Band gaps for a set of crystals that contain lead

This table covers 15 crystals that contain lead. The columns give band gaps, calculated with r2SCAN using GPAW. Before these calculations, the structures had been relaxed with PBE. The formula of each crystal fixes its mean atomic mass. The calculations play no part in it.

| crystal | structure | mean atomic mass (u) | band gap (eV) |
|---|---|---|---|
| Cd2Pb2Te2SeS | Pm | 125.68 | 0.54 |
| CsPbF3 | Amm2 | 79.42 | 3.47 |
| ZnPbS2 | P3m1 | 84.17 | 1.12 |
| Li2PbPN | P4/mmm | 53.21 | 0.00 |
| LaZrGa2Pb2 | Amm2 | 130.66 | 0.00 |
| GePb3C2 | C222_1 | 119.71 | 0.00 |
| CdPbTeSe | P3m1 | 131.55 | 1.00 |
| Ga2Pb | cubic Laves | 115.55 | 0.00 |
| Zn2GePbO6 | R3 | 50.66 | 0.55 |
| Zr2TiPb3O9 | Cm | 66.39 | 3.22 |
| Pb2TeS | P4/mmm | 143.51 | 0.31 |
| HfAl2PbO6 | P-3m1 | 53.56 | 1.52 |
| ZrHfPb2O6 | P4/mmm | 78.01 | 2.81 |
| Pb2SeS | R3m | 131.36 | 1.11 |
| LiBe2GePb | P4/nmm | 60.96 | 0.00 |

Consider Cd2Pb2Te2SeS and Zn2GePbO6. Their band gap is almost equal, at 0.54 eV and 0.55 eV. Their mean atomic mass is not, at 125.68 u and 50.66 u. No clear pattern links the band gap to the mean atomic mass in this set. Calculations of this kind do not show whether all of these crystals can be made. Some exist only on paper.